The table below lists the maximum atomic spin moment, formation energy, density and volume per atom of 10 crystals that contain manganese, as calculated with WC in SIESTA 5.4.2.

```
crystal,max. spin moment of an atom (μB),formation energy (eV/atom),density (g/cm³),volume per atom (Å³)
Mg2Mn2Te3Se (P3m1),4.545,-0.509,5.40,23.858
Mn2Cd2Te3Se (P3m1),4.499,-0.170,6.75,24.479
MnHgSeS (P3m1),4.484,-0.316,5.98,25.461
Mn2Zn2Te3Se (P3m1),4.449,-0.129,6.56,22.241
MnAsS (Pnma),3.802,-0.291,4.53,19.801
MnTlNi2 (Heusler),3.561,0.195,11.38,13.739
MnBi (NiAs type),3.544,0.279,9.75,22.468
Ba2MnCoO5 (P4/mmm),3.152,-2.198,6.52,13.255
Mn4Sn2CN (P-3m1),2.107,-0.113,8.04,12.470
NbMnSi (P-62m),0.795,-0.609,7.20,13.533
```

The largest maximum atomic spin moment in the table belongs to Mg2Mn2Te3Se (4.545 μB). The smallest belongs to NbMnSi (0.795 μB). In general, crystals with a larger volume per atom also have a larger maximum atomic spin moment, although the relation is not strict. This does not hold for MnHgSeS and Mg2Mn2Te3Se. The volume per atom is 25.461 Å³ for MnHgSeS and 23.858 Å³ for Mg2Mn2Te3Se, whereas the maximum atomic spin moment is 4.484 μB for MnHgSeS and 4.545 μB for Mg2Mn2Te3Se, so that the maximum atomic spin moment of MnHgSeS is smaller. A further exception concerns MnBi and MnAsS: MnBi has the larger volume per atom (22.468 Å³ against 19.801 Å³), yet its maximum atomic spin moment (3.544 μB) is smaller than that of MnAsS (3.802 μB). MnTlNi2 and NbMnSi have almost equal volumes per atom, 13.739 Å³ and 13.533 Å³. Their maximum atomic spin moments, however, are clearly different: 3.561 μB and 0.795 μB. Separating the 4 crystals that contain selenium from the rest gives mean maximum atomic spin moments of 4.494 μB and 2.827 μB, respectively.